# Point defects in crystals that contain tungsten compared by density of states near the Fermi level and substitution energy

For 8 point defects in crystals that contain tungsten, the table gives the density of states near the Fermi level and substitution energy that r2SCAN+rVV10 calculations in VASP yield.

```
crystal	crystal structure	defect	DOS within 0.4 eV of the Fermi level (states/eV per atom)	substitution energy (eV)
NbWTe3S	P3m1	As-doped, cell of 24 atoms	0.46	0.58
TaWMo2Se8	P-6m2	Cr-doped, cell of 36 atoms	0.21	1.20
TaWSe4	P-6m2	Sb-doped, cell of 24 atoms	0.44	3.64
W2N3	P6_3/mmc	S-doped, cell of 40 atoms	0.31	-1.65
TaW3Te4Se4	P3m1	Sb-doped, cell of 36 atoms	0.38	1.26
Nb2WMoSe8	Pmm2	Cl-doped, cell of 24 atoms	0.29	-1.25
NbW3Se8	P-6m2	I-doped, cell of 36 atoms	0.27	1.71
TaWMo2S8	Pmm2	Cl-doped, cell of 24 atoms	0.30	0.77
```

We find no clear pattern between the substitution energy and the density of states near the Fermi level in these crystals. The mean density of states near the Fermi level is 0.27 states/eV per atom among the 3 crystals that contain molybdenum, compared with 0.37 states/eV per atom among the others. Of all entries, As-doped NbWTe3S has the highest density of states near the Fermi level, at 0.46 states/eV per atom, and Cr-doped TaWMo2Se8 the lowest density of states near the Fermi level, at 0.21 states/eV per atom. Neutral defects are considered throughout, and the energies use the pure elements as the reservoir for exchanged atoms.